For 11 crystals that contain tellurium, the formation energy and mean nearest-neighbour distance were calculated with PBEsol using VASP, and the results are gathered in the following table. The mean atomic mass requires no calculation, since it is fixed by the chemical formula alone.

| crystal | structure | mean atomic mass (u) | formation energy (eV/atom) | mean nearest-neighbour distance (Å) |
|---|---|---|---|---|
| Li2HfTeO6 | R3 | 41.60 | -2.261 | 1.954 |
| Al4TeSeO2 | Fmm2 | 43.31 | -0.924 | 2.159 |
| SrPb2TeO6 | Fm-3m | 72.56 | -1.528 | 2.175 |
| TiPbTeO2 | I4mm | 82.93 | -1.607 | 2.308 |
| Bi4P4TeS5 | P2/m | 89.12 | 0.087 | 2.501 |
| PdTeSe | P2_13 | 104.33 | -0.323 | 2.624 |
| Zn3CdTe4 | Pm | 102.37 | -0.379 | 2.648 |
| Hg8Te3SeS4 | Cmm2 | 137.17 | 0.133 | 2.716 |
| CdSn2Pb3TeSe5 | Cmmm | 124.49 | -0.445 | 2.933 |
| RbAuTe | Pmma | 136.68 | -0.617 | 2.947 |
| Ba2SnTe4 | I4/mmm | 129.11 | -0.886 | 3.003 |

In most cases, a crystal whose mean atomic mass is higher than that of another also has the larger mean nearest-neighbour distance of the two, though some pairs depart from this pattern. The comparison between Hg8Te3SeS4 and Ba2SnTe4 does not fit this picture. The mean atomic mass of Hg8Te3SeS4 is 137.17 u, higher than the 129.11 u of Ba2SnTe4, but the mean nearest-neighbour distance of Hg8Te3SeS4 is smaller, at 2.716 Å compared with 3.003 Å. Of all the crystals listed, Ba2SnTe4 shows the largest mean nearest-neighbour distance (3.003 Å), while the smallest mean nearest-neighbour distance belongs to Li2HfTeO6 (1.954 Å).

These results say nothing about whether each crystal can be made in practice, and some of the structures considered are purely hypothetical.